### Calculated mean nearest-neighbour distance, density and band gap for crystals that contain cadmium

This table covers mean nearest-neighbour distance, density and band gap for 6 crystals that contain cadmium. The numbers come from calculations. They were run in ABINIT 10.8.3 with LDA. The atomic mass values are not results of the calculations. They follow from the composition in the formula.

```
crystal  structure  mean nearest-neighbour distance (Å)  density (g/cm³)  band gap (eV)  mean atomic mass (u)
KCdP        P4/nmm                                2.872            4.240           0.56                  60.8
MgCdSe2        R3m                                2.560            4.664           1.21                  73.7
KCdAs       P4/nmm                                2.942            4.928           0.16                  75.5
KCdSb       P4/nmm                                3.098            5.126           0.00                  91.1
KCdBi       P4/nmm                                3.163            6.400           0.00                 120.2
VCdFe2     Heusler                                2.520            9.267           0.00                  68.8
```

- VCdFe2 has the highest density in the table, at 9.267 g/cm³. KCdP has the lowest, at 4.240 g/cm³.
- Compare the band gap with the density. Crystals with a larger band gap mostly have a lower density. This is a tendency, not a rule.
- Not every pair fits. MgCdSe2 has the larger band gap, 1.21 eV compared with 0.56 eV for KCdP. Its density, 4.664 g/cm³, is higher than the 4.240 g/cm³ of KCdP.